# Fermi velocity and density for a set of crystals that contain antimony

Here you find 13 crystals that contain antimony with their Fermi velocity and density, all calculated with PBE using GPAW.

| crystal | structure | mean Fermi velocity (×10⁵ m/s) | density (g/cm³) |
|---|---|---|---|
| NbWSb2 | P-6m2 | 3.322 | 10.492 |
| TiSb | rock salt | 3.424 | 6.429 |
| TaWSb2 | P-6m2 | 3.515 | 12.270 |
| Cd2SbCl | P3m1 | 4.208 | 4.660 |
| ZnPbSbP | Pmm2 | 4.285 | 6.074 |
| BaPtSb | P-6m2 | 4.911 | 8.274 |
| MgPtSb | half-Heusler | 7.753 | 8.866 |
| In2SbP | R-3m | 7.866 | 6.388 |
| CdAuSb | half-Heusler | 8.911 | 9.656 |
| CdSb | rock salt | 10.237 | 7.168 |
| GaSb | rock salt | 11.292 | 6.545 |
| AlSb | P4/mmm | 12.623 | 5.488 |
| BiSb | CsCl type | 12.669 | 9.323 |

Of all entries, TaWSb2 has the highest density, at 12.270 g/cm³, and Cd2SbCl the lowest, at 4.660 g/cm³. The density and Fermi velocity columns show no clear relation to each other. I find TiSb and In2SbP nearly matched in density (6.429 g/cm³, 6.388 g/cm³), while their Fermi velocity values (3.424 ×10⁵ m/s, 7.866 ×10⁵ m/s) are clearly different.